Computed elastic constant C44 and elastic constant C12 for crystals of space group P3m1

For 14 crystals of space group P3m1, we calculated elastic constant C44 and elastic constant C12 with PBE in VASP 6.6.1. The results are in the table.

<table>
<tr><th>crystal</th><th>C44 (GPa)</th><th>C12 (GPa)</th></tr>
<tr><td>Al3SbPN</td><td>22</td><td>46.5</td></tr>
<tr><td>MgCd3Se4</td><td>13</td><td>37.5</td></tr>
<tr><td>Hg3TeS2</td><td>11</td><td>32.9</td></tr>
<tr><td>Al3SbAsP</td><td>32</td><td>37.6</td></tr>
<tr><td>K2Pb2SbP</td><td>11</td><td>12.3</td></tr>
<tr><td>ZnBeS2</td><td>37</td><td>51.1</td></tr>
<tr><td>MgCd3Te2S2</td><td>13</td><td>32.6</td></tr>
<tr><td>ZrWSi</td><td>76</td><td>99.2</td></tr>
<tr><td>Ga2InBSb4</td><td>24</td><td>32.1</td></tr>
<tr><td>AlIn2As3</td><td>25</td><td>34.7</td></tr>
<tr><td>ZnCd2HgSe4</td><td>14</td><td>36.9</td></tr>
<tr><td>Mg4TeSe2S</td><td>13</td><td>34.9</td></tr>
<tr><td>Zn2CdHg3S6</td><td>17</td><td>44.0</td></tr>
<tr><td>Be3HgS4</td><td>38</td><td>44.6</td></tr>
</table>

Crystals with a higher elastic constant C12 mostly have a higher elastic constant C44 as well. The trend fails for MgCd3Se4 and Ga2InBSb4. MgCd3Se4 has the higher elastic constant C12 of the two, 37.5 GPa against 32.1 GPa. Still, its elastic constant C44 is lower, at 13 GPa against 24 GPa.